Tabulated volume per atom and density of crystals that contain tellurium

Listed below are 9 crystals that contain tellurium together with their volume per atom and density, as calculated with PET-OMat-S using UPET 0.3.1. The mean atomic mass in the table is not a calculated result but follows directly from the chemical formula.

```
crystal             volume per atom (Å³)  density (g/cm³)  mean atomic mass (u)
Pd2TeSe (P-6m2)                     20.5             8.51                104.85
TiWTe8 (P422)                       29.1             7.15                125.25
Sn2PbTe3 (P-3m1)                    33.8             6.78                137.90
CdSn2Te3 (P-3m1)                    31.4             6.45                122.10
Hf2SiGeTe8 (Pmmm)                   31.9             6.42                123.21
Sn2TeSe (Cm)                        30.7             6.00                111.00
In4Te2SeS (Cm)                      31.2             5.49                103.19
WMoTeO9 (P3m1)                      14.0             5.45                 45.95
Zn4Be2Te2Se3S (Cm)                  22.8             4.88                 66.98
```

Of all entries, Sn2PbTe3 shows the largest volume per atom and WMoTeO9 the smallest, with values of 33.8 Å³ and 14.0 Å³. Crystals with a larger volume per atom tend to have a higher mean atomic mass as well.

The comparison of CdSn2Te3 with TiWTe8 departs from the trend: the volume per atom is 31.4 Å³ for CdSn2Te3 and 29.1 Å³ for TiWTe8, but the mean atomic mass is 122.10 u and 125.25 u, so CdSn2Te3 has the lower value. Splitting the table by whether the crystals contain tin gives a mean volume per atom of 32.0 Å³ for those 3 and 24.9 Å³ for the rest.

These calculations leave open whether every crystal listed can be made, and several exist only on paper.